### Calculated density of states near the Fermi level, density and volume per atom of crystals of two elements

The 14 crystals of two elements in the following table are characterised by their density of states near the Fermi level, density and volume per atom, each value being the result of a calculation with HSE12s in the unnamed plane-wave code.

| crystal | DOS within 0.2 eV of the Fermi level (states/eV per atom) | density (g/cm³) | volume per atom (Å³) |
|---|---|---|---|
| Cd2Ge3 (C2/m) | 0.394 | 6.97 | 21.099 |
| Al2Ge3 (Fmmm) | 0.372 | 5.10 | 17.692 |
| TaPd (P4/nmm) | 0.385 | 14.64 | 16.300 |
| PtRh3 (Cu3Au type) | 0.944 | 15.17 | 13.787 |
| TaPt (P4/nmm) | 0.335 | 18.84 | 16.573 |
| NbMo (CsCl type) | 0.521 | 9.57 | 16.387 |
| Au3Pt (Cu3Au type) | 0.331 | 19.29 | 16.917 |
| TaMo (CsCl type) | 0.611 | 13.96 | 16.470 |
| TaRh (P4/nmm) | 0.578 | 14.84 | 15.885 |
| TaNi (P4/nmm) | 0.429 | 14.06 | 14.150 |
| Pd3Pt (Cu3Au type) | 1.221 | 14.37 | 14.862 |
| Zn2Ge3 (C2/m) | 0.325 | 6.43 | 18.003 |
| Mg2Ge3 (C2/m) | 0.312 | 4.56 | 19.427 |
| WMo (CsCl type) | 0.417 | 14.94 | 15.544 |

A tendency can be seen between the two properties, in that a larger volume per atom usually comes with a lower density of states near the Fermi level. The tendency does not hold everywhere. Compared with Au3Pt, Cd2Ge3 has the larger volume per atom (21.099 Å³ against 16.917 Å³) but a density of states near the Fermi level that is higher, 0.394 states/eV per atom against 0.331 states/eV per atom.